Computed change in volume per atom and distance to the site's neighbours in point defects in crystals that contain hafnium

Here you find 14 point defects in crystals that contain hafnium with their change in volume per atom and distance to the site's neighbours, all calculated with PET-OMat-S+D3(BJ) using UPET.

```
crystal	crystal structure	defect	change in volume (%)	mean distance to neighbours (Å)
Hf2Sn2Se5S3	Pm	Te-doped, cell of 24 atoms	1.9	2.887
HfSeS	Cm	16.7% Sb	0.1	2.876
Hf3SeS5	P3m1	Te-doped, cell of 36 atoms	2.0	2.858
HfSe2	CdI2 type	Lu-doped, cell of 27 atoms	1.1	2.755
ZrHf2Se6	P-3m1	In-doped, cell of 36 atoms	0.4	2.752
HfS2	CdI2 type	Bi-doped, cell of 27 atoms	2.7	2.728
ZrHfSe2S2	P-3m1	As-doped, cell of 24 atoms	-0.2	2.694
ZrHf2SnS8	P2/m	Bi-doped, cell of 24 atoms	2.1	2.692
Hf2Se3S	P3m1	As-doped, cell of 24 atoms	0.0	2.638
HfSnS4	P3m1	25% Sb	0.1	2.623
HfSn4Se3S7	Cm	P-doped, cell of 30 atoms	-1.1	2.601
HfSn2SeS5	P3m1	P-doped, cell of 36 atoms	-0.3	2.587
HfS3	P2_1/m	V-doped, +1.5% biaxial strain in the (001) plane, cell of 32 atoms	-0.8	2.505
HfTiS4	P-3m1	Nb-doped, cell of 24 atoms	-0.1	2.480
```

No crystal in the table has a change in volume per atom above that of Bi-doped HfS2 (2.7 %) or below that of P-doped HfSn4Se3S7 (-1.1 %). I see a tendency for change in volume per atom and distance to the site's neighbours to go up together, with some exceptions. There are exceptions, such as Bi-doped ZrHf2SnS8 and HfSeS with 16.7% Sb: Bi-doped ZrHf2SnS8 has the larger change in volume per atom (2.1 % against 0.1 %), yet its distance to the site's neighbours is smaller (2.692 Å against 2.876 Å).